The table lists the substitution energy, distance to the site's neighbours and change in volume per atom of 8 aluminium-doped crystals that contain silicon, calculated with PBEsol in VASP.

```
crystal     crystal structure                                                                defect  substitution energy (eV)  mean distance to neighbours (Å)  change in volume (%)
TiPdSi2                Pmn2_1                                            Al-doped, cell of 32 atoms                      −0.5                           2.6976                 0.365
Si13Ge3                    Cm                                            Al-doped, cell of 32 atoms                       0.8                           2.4320                 0.706
Mg2HfSiAs4                I-4                                            Al-doped, cell of 32 atoms                       0.3                           2.4548                 0.650
Si4GeSnN8                  Pm                                            Al-doped, cell of 28 atoms                       1.6                           1.8306                 1.868
NiSi2                  I4/mmm  Al-doped, −0.75% biaxial strain in the (001) plane, cell of 24 atoms                       3.1                           2.4598                 3.358
WSi2                     Immm   Al-doped, −0.5% biaxial strain in the (100) plane, cell of 27 atoms                       0.3                           2.6231                 0.280
SiC                    P6_3mc    Al-doped, +1% biaxial strain in the (0001) plane, cell of 32 atoms                       1.7                           1.9850                 0.586
TaSi5C6                  P3m1                                            Al-doped, cell of 48 atoms                       0.9                           1.9802                 0.673
```

The substitution energy and the change in volume per atom tend to rise together: a higher substitution energy usually goes with a larger change in volume per atom. The tendency does not hold for Al-doped SiC and Al-doped Si13Ge3. Although the substitution energy of Al-doped SiC, 1.7 eV, is higher than that of Al-doped Si13Ge3, 0.8 eV, its change in volume per atom of 0.586 % is smaller than the 0.706 % of Al-doped Si13Ge3. The highest substitution energy in the table belongs to Al-doped NiSi2, at 3.1 eV, and the lowest to Al-doped TiPdSi2, at −0.5 eV.

Only neutral defects are considered. Atoms removed or added are exchanged with the pure elements.